We calculate the lattice parameter a and density of 8 crystals of space group P-31m with SevenNet-l3i5+D3(BJ), using SevenNet 0.13.0, and collect the results in the table below. We take the mean atomic mass from the formula, not from the calculations.

```
crystal   a (Å)  mean atomic mass (u)  density (g/cm³)
InSiTe3   7.042                 105.1              5.7
ZrHf2Se6  6.456                 102.4              6.9
Pt2SnS6   6.152                  77.9              6.6
HgSb2O6   5.344                  60.0              7.3
HgAs2O6   4.933                  49.6              7.0
CdAs2O6   4.902                  39.8              5.8
Li2HfF6   4.975                  34.0              5.1
Li2ZrF6   5.000                  24.3              3.6
```

As a rule, where the lattice parameter a is larger, the mean atomic mass is higher too. One departure is seen for Li2ZrF6, whose lattice parameter a of 5.000 Å is larger than the 4.933 Å of HgAs2O6, while its mean atomic mass of 24.3 u is lower than the 49.6 u of HgAs2O6. The lattice parameter a ranges from 4.902 Å for CdAs2O6 to 7.042 Å for InSiTe3.